The table below lists the density of states near the Fermi level and distance to the site's neighbours of 10 point defects in crystals that contain nitrogen, as calculated with PBEsol in VASP.

| crystal | crystal structure | defect | DOS within 0.4 eV of the Fermi level (states/eV per atom) | mean distance to neighbours (Å) |
|---|---|---|---|---|
| Ta2V2CrN5 | P3m1 | 20% C | 0.418 | 2.1327 |
| ZrTiN2 | P4/mmm | 12.5% Hf | 0.398 | 2.1789 |
| TaWMoN3 | R3 | Nb-doped, cell of 24 atoms | 0.433 | 2.1935 |
| ScN | rock salt | Sb-doped, cell of 32 atoms | 0.165 | 2.1954 |
| ZrNbCN | R3m | 25% B | 0.332 | 2.2701 |
| HfMoN2 | P-6m2 | 25% Zr | 0.292 | 2.2714 |
| TiMoN2 | P-6m2 | 11.1% Sb | 0.348 | 2.2727 |
| NbN | WC type | 25% Sn, +0.75% biaxial strain in the (0001) plane | 0.279 | 2.3287 |
| Zr3HfN4 | Pm-3m | O-doped, cell of 64 atoms | 0.311 | 2.3449 |
| CaN2 | I4/mmm | Sr-doped, cell of 24 atoms | 0.451 | 2.6139 |

No crystal in the table exceeded Sr-doped CaN2 in density of states near the Fermi level (0.451 states/eV per atom), and none fell below Sb-doped ScN (0.165 states/eV per atom). The distance to the site's neighbours and the density of states near the Fermi level did not appear to be related in any clear way for these crystals. The density of states near the Fermi level of Nb-doped TaWMoN3 was 0.433 states/eV per atom and that of Sb-doped ScN was 0.165 states/eV per atom, a clear difference, while their distance to the site's neighbours was nearly equal at 2.1935 Å and 2.1954 Å.